Listed below are the electron affinity, ionisation energy and minimum direct gap of 9 films that contain calcium. All values are calculated, with PBEsol as the method and GPAW 26.7.0 as the program. Before the present calculations, PBE had been used to relax the crystal structures.

```
crystal            crystal structure                     film  electron affinity (eV)  ionisation energy (eV)  minimum direct gap (eV)
SrCaCu2Sb2(11-20)              P-3m1                    4.5 Å                     2.9                    4.01                    1.075
CaGa2As2(11-20)                 R-3m                    4.0 Å                     3.1                    4.11                    1.166
CaHfTeO2(100)                   I4mm                    7.6 Å                     2.0                    3.04                    1.271
CaBe2CS(11-20)                  P3m1                    6.9 Å                     1.6                    3.54                    2.047
CaMgH4(100)                   P2_1/m                   11.5 Å                     3.3                    5.72                    2.794
CaV2O6(010)                     C2/m                    7.3 Å                     4.4                    7.22                    2.811
Ca2BrF3(111)                       –  13 Å, Br at the surface                     3.4                    7.53                    4.161
CaHF(110)               half-Heusler                    5.8 Å                     0.8                    4.63                    4.305
CaF2(111)                          –   13 Å, F at the surface                     1.4                    8.07                    6.864
```

A higher ionisation energy is, for the most part, accompanied by a larger minimum direct gap. The comparison of SrCaCu2Sb2(11-20) with CaHfTeO2(100) runs against this tendency. Although the ionisation energy of SrCaCu2Sb2(11-20) is higher, at 4.01 eV compared with 3.04 eV, its minimum direct gap of 1.075 eV is smaller than the 1.271 eV of CaHfTeO2(100). A similar departure is observed when CaGa2As2(11-20) is compared with CaBe2CS(11-20). The ionisation energy is higher for CaGa2As2(11-20) (4.11 eV) than for CaBe2CS(11-20) (3.54 eV), whereas the minimum direct gap of CaGa2As2(11-20) (1.166 eV) is smaller than that of CaBe2CS(11-20) (2.047 eV). The largest minimum direct gap in the table belongs to CaF2(111) (6.864 eV), the smallest to SrCaCu2Sb2(11-20) (1.075 eV).